The table below lists the density, mean nearest-neighbour distance and band gap of 10 crystals that contain sulfur, calculated with rev-vdW-DF2 in VASP 6.6.1.

\begin{tabular}{lrrrr}
\hline
crystal & structure & density (g/cm³) & mean nearest-neighbour distance (Å) & band gap (eV) \\
\hline
TaWMo2S8 & Imm2 & 6.19 & 2.4212 & 0.000 \\
BiSb3Se2S4 & Pm & 5.55 & 2.7392 & 0.155 \\
Sn3SeS2 & C2/m & 5.51 & 2.6520 & 0.199 \\
TiPtS4 & P-3m1 & 5.43 & 2.4151 & 0.000 \\
GeSnSeS & Pmn2\_1 & 5.24 & 2.6167 & 0.767 \\
SiSn3Se4S4 & P-3m1 & 4.91 & 2.6009 & 0.287 \\
NbMo3S8 & P-6m2 & 4.86 & 2.4259 & 0.000 \\
MnS & rock salt & 4.57 & 2.5098 & 0.000 \\
SI2 & rutile & 4.28 & 2.7150 & 0.813 \\
MnCrP2S6 & C2 & 3.18 & 2.1511 & 0.000 \\
\hline
\end{tabular}

If we split the table into crystals that contain tin and those that do not, the 3 in the first group have a mean band gap of 0.418 eV and the rest a mean of 0.138 eV. Crystals with a larger band gap tend to have a larger mean nearest-neighbour distance as well, though not without exceptions. The trend has exceptions. GeSnSeS has a larger band gap than BiSb3Se2S4 (0.767 eV against 0.155 eV), yet its mean nearest-neighbour distance, 2.6167 Å, is smaller than that of BiSb3Se2S4, 2.7392 Å.